Calculated volume per atom and density of crystals that contain oxygen

The table lists the volume per atom and density of 11 crystals that contain oxygen, calculated with PBE in VASP 6.6.1. Mean atomic masses were taken from the chemical formulas, not from the calculations.

```
crystal           volume per atom (Å³)  mean atomic mass (u)  density (g/cm³)
MgNb2O4 (Pmma)                   11.25                    39              5.8
Na2MgSb2O6 (R-3)                 14.00                    37              4.4
Li2O (P4/mmm)                    12.11                    10              1.4
Zn4SeO3 (I-42m)                  14.63                    49              5.5
BaO (P6_3/mmc)                   25.78                    77              4.9
La2O3 (P2_1/c)                   23.05                    65              4.7
FePb2O4 (spinel)                 15.76                    76              8.0
La2O (Fmmm)                      23.58                    98              6.9
HfSiO4 (P2/c)                     9.75                    45              7.7
Zn3SnO3 (P6/mmm)                 16.68                    52              5.2
Zn2O3 (Fd-3m)                    11.94                    36              5.0
```

Where the volume per atom was larger, the mean atomic mass was usually higher too. Against this, Li2O had a larger volume per atom than HfSiO4 (12.11 Å³ and 9.75 Å³), while its mean atomic mass was lower (10 u and 45 u). Across the table, the volume per atom ranged from 9.75 Å³ for HfSiO4 to 25.78 Å³ for BaO.